### Calculated maximum shift of a host atom and density of states near the Fermi level of hafnium vacancies

For 15 hafnium vacancies, the maximum shift of a host atom and density of states near the Fermi level were calculated with PBEsol in the unnamed plane-wave code, and the results are collected in the following table.

```
crystal,crystal structure,defect,max. shift of a host atom (Å),DOS within 0.4 eV of the Fermi level (states/eV per atom)
Zr4Hf,P-6m2,"Hf vacancy, cell of 39 atoms",0.151,1.1
Hf2Au,I4/mmm,"Hf vacancy, −0.75% biaxial strain in the (001) plane, cell of 26 atoms",0.123,0.6
HfCoNiSi2,C2/m,"Hf vacancy, cell of 29 atoms",0.084,0.6
ZrHfTi2N2,Cmmm,"Hf vacancy, cell of 23 atoms",0.085,0.6
HfNi2Si2,I4/mmm,"Hf vacancy, cell of 24 atoms",0.080,0.6
HfTiIr2Si4,Pm,"Hf vacancy, cell of 31 atoms",0.316,0.5
ZrHfTi2N4,Pmmm,"Hf vacancy, cell of 31 atoms",0.123,0.4
Hf2Ti2NbN5,Imm2,"Hf vacancy (site 1 of 2), cell of 49 atoms",0.125,0.4
Hf2CrCN2,P3m1,"Hf vacancy (next to 3 C and 3 N), cell of 23 atoms",0.276,0.4
HfTi2CN2,Imm2,"Hf vacancy, cell of 29 atoms",0.135,0.3
Zr3HfN4,C2/m,"Hf vacancy, cell of 31 atoms",0.138,0.3
Hf2Ta3NbC6,Pm,"Hf vacancy (site 2 of 2), cell of 23 atoms",0.082,0.3
ZrHfN2,Pm,"Hf vacancy (site 3 of 3), cell of 23 atoms",0.112,0.3
Zr3HfCN3,Pmmm,"Hf vacancy, cell of 31 atoms",0.128,0.2
HfB2,P6/mmm,"Hf vacancy, cell of 53 atoms",0.032,0.1
```

The maximum shift of a host atom ranges from 0.032 Å for the Hf vacancy in HfB2 to 0.316 Å for the Hf vacancy in HfTiIr2Si4. The values of the maximum shift of a host atom are scattered without apparent order when they are set against the density of states near the Fermi level.